## Comparing crystals that contain manganese by maximum atomic spin moments

Here the calculated maximum atomic spin moments are shown for 12 crystals that contain manganese. The values come from revPBE calculations carried out in GPAW. The calculations start from structures that were relaxed earlier with PBE. The mean atomic mass is taken from the formula of each crystal and does not come from the calculations. Whether each of these crystals can be made is not something these calculations show, and some exist only on paper.

```
crystal	max. spin moment of an atom (μB)	mean atomic mass (u)
Mn2SO4 (P2/c)	4.35	29.4
MnS (rock salt)	4.12	43.5
Mn2BiCl (P-6m2)	4.02	88.6
MnS (Cmc2_1)	3.97	43.5
LiMnO2 (Pmmn)	3.42	23.5
MnIn2Co (P4/mmm)	3.20	85.9
Mn6GaInC2 (P4/mmm)	2.55	53.8
Mn6GaPbC2 (P4/mmm)	2.41	63.1
MnB (Pnma)	1.91	32.9
MnAl2Co (P4/mmm)	1.70	42.0
MnZnAl9W (P-6m2)	1.58	45.6
MnZnAl9Mo (P-6m2)	1.56	38.3
```

Looking at the maximum atomic spin moment column, Mn2SO4 comes out on top with 4.35 μB and MnZnAl9Mo at the bottom with 1.56 μB. In this table, the mean atomic mass and the maximum atomic spin moment show no clear relation to each other. The 3 crystals that contain aluminium have a mean maximum atomic spin moment of 1.61 μB, against 3.33 μB for the rest.